## Calculated Debye temperature, elastic constant C33 and basal-plane lattice thermal conductivity at 300 K for crystals that contain selenium

Here are 9 crystals that contain selenium with their Debye temperature, elastic constant C33 and basal-plane lattice thermal conductivity at 300 K. The values were calculated with PBEsol, using the unnamed plane-wave code.

```
crystal             elastic Debye temperature (K)  C33 (GPa)  basal-plane lattice thermal conductivity at 300 K (W/(m K))
MgPb2SeS2 (P-3m1)                          246.19         99                                                            1
Cd3HgTe2Se2 (P3m1)                         157.03         74                                                            2
Cd5HgTe4Se2 (P3m1)                         156.48         72                                                            2
BeCd5Te4Se2 (P3m1)                         177.34         87                                                            3
Cd5TeSeS3 (R3m)                            191.04         86                                                            4
ZnCu2GeSe4 (I-4)                           274.48         94                                                            7
CdSe (wurtzite)                            179.54         82                                                            8
InCuSe2 (P-4m2)                            228.25         81                                                            9
Zn5TeSeS3 (R3m)                            297.89        129                                                           10
```

As a rough guide, the crystals whose elastic constant C33 is higher are mostly also the ones whose Debye temperature is higher. The tendency does not hold for BeCd5Te4Se2 and InCuSe2. Although BeCd5Te4Se2 has a higher elastic constant C33 (87 GPa against 81 GPa), its Debye temperature (177.34 K) is lower than that of InCuSe2 (228.25 K). Among the 5 crystals that contain cadmium, the Debye temperature averages 172.29 K, while the other crystals average 261.70 K. Of the crystals in the table, Zn5TeSeS3 has the highest Debye temperature (297.89 K) and Cd5HgTe4Se2 the lowest Debye temperature (156.48 K).

One caution: a calculation of this kind does not show that a crystal can be made. Some of the ones here exist only on paper.